We calculated the minimum optical phonon frequency and lattice parameter b of 7 crystals of space group Cmmm that contain oxygen with PBEsol, using SIESTA 5.4.2, and collect the results here.

\begin{tabular}{lrr}
\hline
crystal & min. optical phonon at Γ (cm⁻¹) & b (Å) \\
\hline
Cr2S3O3 & -156 & 8.81 \\
LiInO2 & 55 & 8.22 \\
BiSbO4 & -36 & 7.39 \\
LuWO4 & 56 & 6.84 \\
HfGeO4 & 115 & 6.66 \\
WSiO4 & 112 & 6.59 \\
TaAlO4 & 98 & 6.50 \\
\hline
\end{tabular}

Of all the crystals listed, HfGeO4 has the highest minimum optical phonon frequency (115 cm⁻¹) and Cr2S3O3 the lowest (-156 cm⁻¹). The lattice parameter b and the minimum optical phonon frequency tend to move in opposite directions, so a larger lattice parameter b usually comes with a lower minimum optical phonon frequency. One exception is HfGeO4, with a lattice parameter b of 6.66 Å and a minimum optical phonon frequency of 115 cm⁻¹, compared with TaAlO4, with a lattice parameter b of 6.50 Å and a minimum optical phonon frequency of 98 cm⁻¹. Its lattice parameter b is larger, but its minimum optical phonon frequency is higher. The table lists imaginary phonon frequencies as negative numbers. A structure with any of these is not stable in the form shown.